The electron affinity, ionisation energy and minimum direct gap of films with (001) faces

Listed below are 13 films with (001) faces together with their electron affinity, ionisation energy and minimum direct gap, as calculated in VASP at the PBEsol level.

| crystal | crystal structure | film | electron affinity (eV) | ionisation energy (eV) | minimum direct gap (eV) |
|---|---|---|---|---|---|
| BaCl2(001) | Pnma | 4.7 Å | 2.04 | 7.8 | 5.9 |
| KF(001) | rock salt | 21.2 Å | 0.69 | 6.1 | 5.4 |
| RbF(001) | rock salt | 8.4 Å | 0.79 | 5.8 | 5.0 |
| KCl(001) | rock salt | 12.4 Å | 1.24 | 6.2 | 5.0 |
| Na2Li3Br5(001) | – | 14 Å, Na at the surface | 1.43 | 6.1 | 4.7 |
| TaInO4(001) | – | 8 Å, O at the surface | 4.04 | 6.6 | 2.6 |
| TaNO(001) | P2_1/c | 5.1 Å | 5.01 | 6.9 | 1.9 |
| Si(001) | diamond | 9.5 Å, H-capped | 3.88 | 5.1 | 1.2 |
| PbTe(001) | rock salt | 9.6 Å | 3.77 | 4.6 | 0.8 |
| Li3CuHN(001) | – | 10 Å, Cu at the surface | 4.02 | 4.6 | 0.6 |
| BaCuO2(001) | Cmcm | 4.0 Å | 3.45 | 3.9 | 0.6 |
| MgNb2O5(001) | Cmcm | 9.8 Å | 4.22 | 4.7 | 0.5 |
| TaCuS3(001) | Pnma | 17.5 Å | 5.21 | 5.5 | 0.3 |

The minimum direct gap ranges from 0.3 eV for TaCuS3(001) up to 5.9 eV for BaCl2(001). The electron affinity and the minimum direct gap tend to move in opposite directions: a larger electron affinity mostly goes with a smaller minimum direct gap. The trend does not hold for TaInO4(001) and BaCuO2(001). Although the electron affinity of TaInO4(001) is larger (4.04 eV against 3.45 eV), its minimum direct gap of 2.6 eV is larger than the 0.6 eV of BaCuO2(001). The tendency fails too for TaNO(001) relative to Li3CuHN(001). The electron affinity of TaNO(001) is larger (5.01 eV and 4.02 eV respectively), but its minimum direct gap is larger (1.9 eV and 0.6 eV respectively).